Results for crystals of two elements: minimum direct gap, density and volume per atom

The values in the table come from PBEsol+D3 calculations in SIESTA and give the minimum direct gap, density and volume per atom of 11 crystals of two elements. The formula fixes the mean atomic mass, so this column does not depend on the calculations.

| crystal | minimum direct gap (eV) | density (g/cm³) | volume per atom (Å³) | mean atomic mass (u) |
|---|---|---|---|---|
| SiO2 (rutile) | 5.26 | 4.2 | 7.8 | 20.0 |
| Al2O3 (C2/m) | 4.86 | 3.6 | 9.4 | 20.4 |
| MgBr2 (CdI2 type) | 4.42 | 3.9 | 25.8 | 61.4 |
| Li2S (Pnma) | 3.91 | 1.9 | 13.7 | 15.3 |
| RbI (CsCl type) | 3.74 | 4.3 | 41.3 | 106.2 |
| CdF2 (fluorite) | 3.46 | 6.4 | 13.0 | 50.1 |
| KO (P-62m) | 2.26 | 2.7 | 17.3 | 27.5 |
| CsO (P-62m) | 2.03 | 5.2 | 23.6 | 74.5 |
| CdS (wurtzite) | 1.36 | 4.9 | 24.2 | 72.2 |
| SnSe2 (CdI2 type) | 0.50 | 6.0 | 25.4 | 92.2 |
| InTe (P6_3/mmc) | 0.27 | 5.8 | 34.8 | 121.2 |

SiO2 has the largest minimum direct gap in the table, 5.26 eV, and InTe has the smallest, 0.27 eV. In most cases, a crystal with a higher mean atomic mass has a smaller minimum direct gap. RbI and CdS go against this tendency: RbI has the higher mean atomic mass (106.2 u against 72.2 u), yet its minimum direct gap is larger (3.74 eV against 1.36 eV).